Listed below are 10 crystals that contain indium together with their effective electron mass and minimum direct gap. Each value comes from a calculation with PBE in FLEUR MaX-R8.1.

```
crystal    structure  electron mass (mₑ)  minimum direct gap (eV)
GaInP2          P3m1                0.07                     0.66
In2O3           R-3c                0.14                     1.03
YScIn2N4        Pmm2                0.20                     1.39
AlInO3        I4/mcm                0.21                     0.76
ScInN2            C2                0.21                     1.77
YSc2InN4        P4mm                0.27                     0.44
Ca2InAgO4     P4/mmm                0.34                     1.71
YScInN3         Pmmm                0.35                     1.04
CsInTeSe        Fmmm                0.42                     1.53
InBN2           R-3m                0.75                     0.61
```

The largest minimum direct gap in the table belongs to ScInN2 (1.77 eV), and the smallest belongs to YSc2InN4 (0.44 eV). In this table, the minimum direct gap and the effective electron mass show no clear relation to each other.

It should be kept in mind that some of these crystals exist only on paper. Calculations like these cannot show whether they can be made.